### Surface energy, work function and density of states near the Fermi level for a set of films that contain tin

Listed here are the surface energy, work function and density of states near the Fermi level of 9 films that contain tin, as obtained from PBEsol calculations run in GPAW.

| crystal | crystal structure | film | surface energy (J/m²) | work function (eV) | DOS within 0.2 eV of the Fermi level (states/eV per atom) |
|---|---|---|---|---|---|
| VCo2Sn(110) | Heusler | 4.2 Å | 1.56 | 4.708 | 1.3 |
| CoAg2Sn(100) | P4/nmm | 4.1 Å | 1.23 | 4.383 | 1.1 |
| Ti2Sn(11-20) | P6_3/mmc | 9.4 Å | 1.54 | 4.354 | 1.0 |
| Mn2CuSn(100) | Ama2 | 6.4 Å | 1.46 | 4.469 | 0.8 |
| NiPdSn2(100) | Pmn2_1 | 3.9 Å | 1.22 | 4.475 | 0.8 |
| NiSnSb2(11-20) | R3m | 8.4 Å | 0.12 | 4.230 | 0.6 |
| CuAg2Sn(010) | P2_1/m | 4.5 Å | 0.86 | 4.492 | 0.5 |
| AuSn(11-20) | NiAs type | 8.7 Å | 0.78 | 4.472 | 0.4 |
| Ag2SnTe3(100) | Imm2 | 6.8 Å | 0.30 | 4.968 | 0.3 |

On the whole, a higher surface energy goes together with a higher density of states near the Fermi level in this table. The tendency does not hold for AuSn(11-20) and NiSnSb2(11-20). With 0.78 J/m² against 0.12 J/m², AuSn(11-20) has the higher surface energy, but with 0.4 states/eV per atom against 0.6 states/eV per atom, its density of states near the Fermi level is lower. No crystal in the table exceeds the surface energy of VCo2Sn(110), which is 1.56 J/m², and none falls below that of NiSnSb2(11-20), which is 0.12 J/m².